### Results for volume per atom, minimum optical phonon frequency and elastic constant C44 of crystals that contain gallium

The table below lists the volume per atom, minimum optical phonon frequency and elastic constant C44 of 9 crystals that contain gallium. All values were calculated with PET-MAD-S 1.6 using UPET.

```
crystal     structure  volume per atom (Å³)  min. optical phonon at Γ (cm⁻¹)  C44 (GPa)
ScAl2GaN4        R-3m                  9.25                           129.32        150
GaN          wurtzite                 11.37                           142.10         94
Ga3P2N           P3m1                 17.15                            77.10         54
Ga5Sb4P           I-4                 26.90                            76.55         45
GaIn4As2N3        R3m                 19.08                            26.71         26
Ga4InBi3P2        R3m                 28.26                            28.61         27
BaGaCuF6         P312                 15.88                           -35.18         13
GaIn4As5          R3m                 27.32                            32.23         23
LiGaS2          I-42d                 20.00                           120.21         35
```

The values of the elastic constant C44 extend from 13 GPa, obtained for BaGaCuF6, up to 150 GPa, obtained for ScAl2GaN4. As a rule, though not without exceptions, the crystals with the higher elastic constants C44 are also those with the higher minimum optical phonon frequencies. The tendency does not hold for ScAl2GaN4 and GaN. Here ScAl2GaN4 has the higher elastic constant C44 (150 GPa, against 94 GPa for GaN), but its minimum optical phonon frequency, 129.32 cm⁻¹, is lower than the 142.10 cm⁻¹ found for GaN.

Where a phonon frequency appears as negative in the table, an imaginary frequency is meant, and the structure is thereby shown not to be stable in this form.